This entry records mean nearest-neighbour distance and band gap for 12 crystals of space group R-3c. None of the values are measured: each comes from an LDA calculation in VASP.

```
crystal  mean nearest-neighbour distance (Å)  band gap (eV)
Na2Cl3                                2.6940            0.0
YAlO3                                 1.9403            5.1
SrZrO3                                2.1550            3.7
ScBO3                                 1.5202            4.2
ScAlO3                                1.8955            4.0
LaAlO3                                2.0024            3.9
LuYO3                                 2.1428            3.7
Li2Cl3                                2.3630            0.0
SrHfO3                                2.1393            4.1
Ba3W2O9                               2.0786            3.4
Cu5Mo                                 2.5156            0.0
LiNbO3                                1.9363            2.6
```

Where the mean nearest-neighbour distance is larger, the band gap is mostly smaller, though not in every case. Compare SrHfO3 and LiNbO3. Although SrHfO3 has the larger mean nearest-neighbour distance (2.1393 Å, with 1.9363 Å for LiNbO3), its band gap is larger, at 4.1 eV against 2.6 eV. The same happens with YAlO3 and ScAlO3. With 1.9403 Å for YAlO3 against 1.8955 Å for ScAlO3, YAlO3 has the larger mean nearest-neighbour distance, and still its band gap (5.1 eV) is larger than that of ScAlO3 (4.0 eV). Replacing one element by its heavier neighbour in the same group does not shift the band gap consistently one way, as ScAlO3 4.0 eV, YAlO3 5.1 eV, LaAlO3 3.9 eV shows. Taking only the 9 crystals that contain oxygen gives a mean band gap of 3.9 eV. The rest of the table gives 0.0 eV. Mean nearest-neighbour distance hardly separates YAlO3 from LiNbO3 (1.9403 Å and 1.9363 Å), whereas band gap does so clearly (5.1 eV and 2.6 eV). Band gaps calculated with LDA are usually smaller than measured ones.